### A survey of Young's modulus, volume per atom and bulk modulus in crystals of space group Pmmm

The table below lists the calculated Young's modulus, volume per atom and bulk modulus of 11 crystals of space group Pmmm, obtained with PET-OMat-S in UPET.

```
crystal	Young's modulus (GPa)	volume per atom (Å³)	bulk modulus (GPa)
NbAlB4	363.06	8.963	235.27
ScCoH2	64.70	9.370	109.93
Mn3Co3Ni2N2	178.73	10.713	125.42
Al4CoNi2Ru	240.43	12.348	170.57
Al4CoNi2Ir	198.41	12.424	174.53
TiAlCoNi	155.70	12.640	154.65
NbCoNiRu	285.70	13.181	215.41
Fe2Ni2Pt3Ir	238.25	13.533	139.99
Ti3TaSi4	140.31	15.035	140.72
TiNbSiGe	139.53	16.156	138.06
LiLaCdSb2	58.18	26.594	39.73
```

Broadly, crystals with a higher bulk modulus also tend to have a higher Young's modulus. Not every crystal follows this pattern. Compare TiAlCoNi and Fe2Ni2Pt3Ir, whose bulk modulus values are 154.65 GPa and 139.99 GPa, respectively. Although the bulk modulus of TiAlCoNi is higher, its Young's modulus (155.70 GPa) is lower than that of Fe2Ni2Pt3Ir (238.25 GPa). The mean Young's modulus is 262.76 GPa among the 3 crystals that contain niobium and 159.34 GPa among the rest.